Defect formation energy, maximum shift of a host atom and outward shift of the neighbours of point defects in crystals that contain silicon

Calculations with MACE-MPA-0 in MACE gave the defect formation energy, maximum shift of a host atom and outward shift of the neighbours of the 11 point defects in crystals that contain silicon listed here.

| crystal | crystal structure | defect | defect formation energy (eV) | max. shift of a host atom (Å) | mean outward shift of neighbours (Å) |
|---|---|---|---|---|---|
| TiSiC2 | P3m1 | Si-on-C antisite (next to 3 Si and 1 Ti), cell of 36 atoms | 1.367 | 0.618 | 0.33 |
| ZrHfSi2O8 | I-4m2 | Hf-on-Si antisite (site 2 of 2), cell of 36 atoms | 1.121 | 0.591 | 0.21 |
| SiGe3Sn2 | P3m1 | Sn-on-Si antisite (next to 4 Sn), cell of 36 atoms | 0.055 | 0.228 | 0.18 |
| Si3GeO8 | Immm | O vacancy (site 2 of 3), cell of 35 atoms | 6.830 | 0.235 | 0.16 |
| TiPd5Si | P4/mmm | Pd-on-Si antisite, cell of 28 atoms | 3.099 | 0.110 | 0.10 |
| NiSi2 | fluorite | Si-on-Ni antisite, cell of 24 atoms | 3.472 | 0.072 | 0.07 |
| TaWSi4 | C2/m | Si-on-W antisite, cell of 36 atoms | 3.671 | 0.086 | 0.06 |
| TiTaSi4 | Amm2 | Ti-on-Ta antisite, cell of 30 atoms | -0.612 | 0.037 | -0.02 |
| SiGe5N8 | Pm | Si-on-Ge antisite (site 1 of 5), cell of 42 atoms | -2.313 | 0.098 | -0.09 |
| Cd4SiGeO8 | P2/m | Si-on-Cd antisite (site 1 of 2), cell of 28 atoms | -1.283 | 0.803 | -0.23 |
| SiGe3 | P2_1/m | Ge vacancy (site 1 of 3), +2% biaxial strain in the (001) plane, cell of 31 atoms | 2.261 | 0.528 | -0.28 |

The largest maximum shift of a host atom was calculated for the Si-on-Cd antisite in Cd4SiGeO8, at 0.803 Å, and the smallest maximum shift of a host atom for the Ti-on-Ta antisite in TiTaSi4, at 0.037 Å. No clear relation between the outward shift of the neighbours and the maximum shift of a host atom appeared in this table. For the 3 crystals that contain oxygen, the mean maximum shift of a host atom came to 0.543 Å. The remaining crystals averaged 0.222 Å.

The energies listed were for neutral defects, where atoms were exchanged with the pure elements.